### Crystals of space group P2_1/c: minimum direct gaps

We calculated the minimum direct gaps of 12 crystals of space group P2_1/c with LDA in CP2K 2026.2, and the results are listed below. The structures used here come from an earlier relaxation with PBEsol. Unlike the other columns, the mean atomic mass needs no calculation: it comes straight from the formula.

\begin{tabular}{lrr}
\hline
crystal & minimum direct gap (eV) & mean atomic mass (u) \\
\hline
CsHSO4 & 5.39 & 33 \\
La2ScInO6 & 3.59 & 53 \\
ZrO2 & 3.52 & 41 \\
CaMgO4 & 3.43 & 21 \\
Sn2P2O7 & 3.35 & 37 \\
La2MgTiO6 & 3.30 & 45 \\
ScAl2InO6 & 2.51 & 31 \\
TiO2 & 2.16 & 27 \\
NaBS2 & 1.98 & 24 \\
ZnGeN2 & 1.76 & 42 \\
MoO3 & 1.25 & 36 \\
ZrS2 & 0.83 & 52 \\
\hline
\end{tabular}

Sorting by mean atomic mass leaves the minimum direct gap scattered without a clear pattern. The mean minimum direct gap is 3.17 eV among the 9 crystals that contain oxygen, compared with 1.52 eV among the rest. Of all the crystals in the table, CsHSO4 has the largest minimum direct gap at 5.39 eV, while ZrS2 has the smallest minimum direct gap at 0.83 eV.